Calculations with PBEsol in VASP 6.6.1 give the formation energy, orbital moment of the most magnetic element and mean nearest-neighbour distance for the 7 crystals of space group P4/mmm in the table below. The mean atomic mass column is read off the formula of each crystal and was not calculated.

```
crystal     formation energy (eV/atom)  orbital moment of the most magnetic element (μB)  mean nearest-neighbour distance (Å)  mean atomic mass (u)
GaCo4Ni3                        -0.068                                             0.082                                 2.44                  60.2
Fe2CoNi4Pd                      -0.039                                             0.057                                 2.48                  64.0
CoNiPt4                         -0.078                                             0.056                                 2.59                 149.7
ZnFe2Co4Si                      -0.266                                             0.049                                 2.40                  55.1
Mn4Co3Pt                        -0.030                                             0.018                                 2.47                  74.0
Mn4Co3Ni                         0.028                                             0.011                                 2.44                  56.9
Mn4Co3Pd                         0.020                                             0.011                                 2.47                  62.9
```

Averaged over the 3 crystals that contain manganese, the orbital moment of the most magnetic element is 0.013 μB, compared with 0.061 μB for the remaining crystals. The orbital moment of the most magnetic element and the formation energy tend to move in opposite directions: crystals with a higher orbital moment of the most magnetic element usually have a lower formation energy. GaCo4Ni3 and ZnFe2Co4Si go against this. Although GaCo4Ni3 has the higher orbital moment of the most magnetic element of the two (0.082 μB and 0.049 μB), its formation energy of -0.068 eV/atom is higher than the -0.266 eV/atom of ZnFe2Co4Si.